For 12 point defects in crystals that contain indium, the gap between filled and empty levels, maximum atomic spin moment and change in volume per atom were computed with r2SCAN in the unnamed plane-wave code. The table shows them.

```
crystal,crystal structure,defect,gap between filled and empty levels (eV),max. spin moment of an atom (μB),change in volume (%)
CuInS2,I-42d,"Fe-doped, cell of 32 atoms",0.280,3.62,-1.819
InSb,zinc blende,"Ta-doped, cell of 32 atoms",0.023,1.21,-0.582
InP,zinc blende,"Fe-doped, cell of 32 atoms",0.585,3.60,-1.627
Li2In2SeS3,C2,16.7% P,0.593,0.44,1.323
AlGa2InO6,R3,"Cd-doped, cell of 40 atoms",0.000,0.13,2.707
InAs,zinc blende,12.5% Nb,0.000,1.30,-0.744
AlGaIn2O6,P-6m2,"Pb-doped, cell of 30 atoms",0.000,0.16,2.114
Mg2InSbN4,Pmn2_1,"Au-doped, cell of 32 atoms",0.319,0.28,1.514
Al2Ga3InN6,Cm,"C-doped, cell of 36 atoms",0.177,0.35,0.942
Y2ScInN4,Cm,12.5% Ba,0.000,0.25,3.461
TaInO4,P2/c,12.5% Zn,0.000,0.12,-0.743
ScAl2InO6,R3,"Zn-doped, cell of 40 atoms",0.000,0.12,1.955
```

- Of the crystals, 4 contain oxygen. Their mean maximum atomic spin moment is 0.13 μB, that of the others 1.38 μB.
- As a tendency, a larger change in volume per atom goes with a smaller maximum atomic spin moment.
- Not every pair follows the tendency. Au-doped Mg2InSbN4 has a larger change in volume per atom than TaInO4 with 12.5% Zn (1.514 % against −0.743 %), yet its maximum atomic spin moment of 0.28 μB is larger than the 0.12 μB of TaInO4 with 12.5% Zn.